## Minimum direct gaps for a set of crystals of space group P-3m1

Using GPAW with HSE06@PBE, I obtained minimum direct gaps for 10 crystals of space group P-3m1. These are listed in the table. The crystal structures were relaxed beforehand with r2SCAN+rVV10. I derived the mean atomic mass from each formula. It is not a calculated result.

<table>
<tr><th>crystal</th><th>minimum direct gap (eV)</th><th>mean atomic mass (u)</th></tr>
<tr><td>Ge2Bi2Te5</td><td>1.0</td><td>133.47</td></tr>
<tr><td>Ge2Bi2Se5</td><td>0.8</td><td>106.45</td></tr>
<tr><td>Ge2P2Te5</td><td>0.5</td><td>93.91</td></tr>
<tr><td>Ge2Sb2Se5</td><td>0.5</td><td>87.07</td></tr>
<tr><td>Ge2Sb2S5</td><td>0.7</td><td>61.01</td></tr>
<tr><td>GeH</td><td>1.7</td><td>36.82</td></tr>
<tr><td>CdH2O2</td><td>3.7</td><td>29.28</td></tr>
<tr><td>SiH</td><td>2.9</td><td>14.55</td></tr>
<tr><td>MgH2O2</td><td>6.4</td><td>11.66</td></tr>
<tr><td>HC</td><td>4.8</td><td>6.51</td></tr>
</table>

I separated the 6 crystals that contain germanium from the rest. Their mean minimum direct gap is 0.9 eV, that of the rest 4.5 eV. In most cases a larger minimum direct gap goes along with a lower mean atomic mass. This does not hold for Ge2Bi2Te5 and Ge2Sb2Se5. Although Ge2Bi2Te5 has the larger minimum direct gap (1.0 eV against 0.5 eV), its mean atomic mass of 133.47 u is higher than that of Ge2Sb2Se5, 87.07 u.